## Calculated effective hole mass and band gap for crystals of space group R3

We calculated the effective hole mass and band gap for 7 crystals of space group R3, using r2SCAN in VASP 6.6.1, and collected the results in the table that follows. Before any of this, the structures had been relaxed with a different method, LDA. Keep in mind that the mean atomic mass is fixed by the formula and isn't calculated.

```
crystal    hole mass (mₑ)  band gap (eV)  mean atomic mass (u)
SnPbBi2O6             1.3           2.48                    84
AlIn3O6               2.2           2.60                    47
MgZnSn2O6             2.0           2.87                    42
MgZnGe2O6             2.1           3.91                    33
Al3InO6               2.0           4.64                    29
MgZnSi2O6             2.1           5.67                    24
Li7TaO6               1.2           5.08                    23
```

MgZnSi2O6 comes out with the largest band gap in the table, 5.67 eV, while SnPbBi2O6 has the smallest, 2.48 eV. On the whole, the higher the mean atomic mass, the smaller the band gap, as a rule rather than without fail. Compare MgZnSi2O6 with Li7TaO6. The mean atomic mass is higher for MgZnSi2O6 (24 u against 23 u), but the band gap of MgZnSi2O6 is larger (5.67 eV against 5.08 eV). In MgZnSi2O6 5.67 eV, MgZnGe2O6 3.91 eV, MgZnSn2O6 2.87 eV, one element steps down its group while the rest stay put, and each step lowers the band gap.